Results for crystals that contain tellurium: effective electron mass, band gap and effective hole mass

Calculated values of effective electron mass, band gap and effective hole mass follow for 9 crystals that contain tellurium. Method: PBEsol. Program: VASP. Mean atomic mass comes from the chemical formula, not from the calculations.

```json
[
  {"crystal": "ZnPbTe2 (R3m)", "electron mass (mₑ)": 0.4, "band gap (eV)": 0.4, "mean atomic mass (u)": 131.94, "hole mass (mₑ)": 0.4},
  {"crystal": "Mg2ZnHgTe3S (Pmm2)", "electron mass (mₑ)": 0.1, "band gap (eV)": 0.5, "mean atomic mass (u)": 91.18, "hole mass (mₑ)": 0.5},
  {"crystal": "ZnHgSnTe3 (Cm)", "electron mass (mₑ)": 0.3, "band gap (eV)": 0.5, "mean atomic mass (u)": 127.91, "hole mass (mₑ)": 0.5},
  {"crystal": "Sr2PdTeO6 (I4/m)", "electron mass (mₑ)": 1.3, "band gap (eV)": 0.9, "mean atomic mass (u)": 50.53, "hole mass (mₑ)": 1.3},
  {"crystal": "MgZnCd3Te5 (Cm)", "electron mass (mₑ)": 0.1, "band gap (eV)": 1.0, "mean atomic mass (u)": 106.49, "hole mass (mₑ)": 0.2},
  {"crystal": "Mg5TeSeS3 (R3m)", "electron mass (mₑ)": 0.2, "band gap (eV)": 1.1, "mean atomic mass (u)": 42.43, "hole mass (mₑ)": 0.4},
  {"crystal": "LiGaTeS (R3m)", "electron mass (mₑ)": 0.3, "band gap (eV)": 1.4, "mean atomic mass (u)": 59.08, "hole mass (mₑ)": 0.3},
  {"crystal": "Zn3Te2S (Cmc2_1)", "electron mass (mₑ)": 0.1, "band gap (eV)": 1.5, "mean atomic mass (u)": 80.57, "hole mass (mₑ)": 0.3},
  {"crystal": "Na2TeO3 (Pma2)", "electron mass (mₑ)": 1.0, "band gap (eV)": 2.5, "mean atomic mass (u)": 36.93, "hole mass (mₑ)": 1.8}
]
```

Na2TeO3 has the largest effective hole mass in the table, at 1.8 mₑ. MgZnCd3Te5 has the smallest, at 0.2 mₑ. Sorting by effective electron mass roughly sorts by effective hole mass too. A larger effective electron mass mostly means a larger effective hole mass. An exception: LiGaTeS has a larger effective electron mass than Mg2ZnHgTe3S (0.3 mₑ, 0.1 mₑ), but a smaller effective hole mass (0.3 mₑ, 0.5 mₑ). Mean effective hole mass: 0.4 mₑ for the 5 crystals that contain zinc, 1.0 mₑ for the rest.